## Crystals that contain platinum: calculated minimum direct gap and density

For 6 crystals that contain platinum, the minimum direct gap and density were computed with rSCAN. The program used was GPAW. The table summarises the results.

| crystal | structure | minimum direct gap (eV) | density (g/cm³) |
|---|---|---|---|
| TiPtSn | half-Heusler | 1.63 | 10.15 |
| PtS | P4_2/mmc | 0.69 | 10.09 |
| TiPtGe | half-Heusler | 1.95 | 9.98 |
| ScPtSb | half-Heusler | 1.12 | 9.37 |
| TiPtSi | half-Heusler | 2.05 | 8.90 |
| K2Pt | antifluorite | 1.59 | 4.20 |

Among these crystals, the density is highest for TiPtSn and lowest for K2Pt, with values of 10.15 g/cm³ and 4.20 g/cm³ respectively. The minimum direct gap does not follow the density in any clear way here.

In the series TiPtSi 8.90 g/cm³, TiPtGe 9.98 g/cm³, TiPtSn 10.15 g/cm³, a single element is replaced by the next one down its group, and each replacement raises the density. The crystals TiPtSn and PtS agree closely in density (10.15 g/cm³ against 10.09 g/cm³) but differ markedly in minimum direct gap (1.63 eV against 0.69 eV).